Computed shear modulus and maximum zone-centre phonon frequency without LO shift of crystals of space group P-43m

In this experiment 10 crystals of space group P-43m were calculated with MACE-MPA-0 in MACE, and their shear modulus and maximum zone-centre phonon frequency without LO shift are set out below.

```
crystal,shear modulus (GPa),"max. phonon at Γ, no LO shift (cm⁻¹)"
Y2Mg3Sb4,5.32,232
Mg3Sb2P4,13.68,253
Y2Mg3As4,12.91,268
V4GaNi4Si3,58.60,329
Al4As3P,38.31,369
Al4AsP3,43.10,402
Si7Sn,39.58,418
Mg4ReN4,33.50,526
Ge5C3,60.07,538
InB3N4,99.16,1005
```

InB3N4 shows the highest shear modulus in the table (99.16 GPa), Y2Mg3Sb4 the lowest (5.32 GPa). The maximum zone-centre phonon frequency without LO shift and the shear modulus broadly go together: crystals whose maximum zone-centre phonon frequency without LO shift is higher mostly have a higher shear modulus.

An exception is Mg4ReN4: its maximum zone-centre phonon frequency without LO shift is higher than that of V4GaNi4Si3 (526 cm⁻¹ against 329 cm⁻¹), yet its shear modulus is lower (33.50 GPa against 58.60 GPa). A mean shear modulus of 16.35 GPa is found for the 4 crystals that contain magnesium, and of 56.47 GPa for the rest.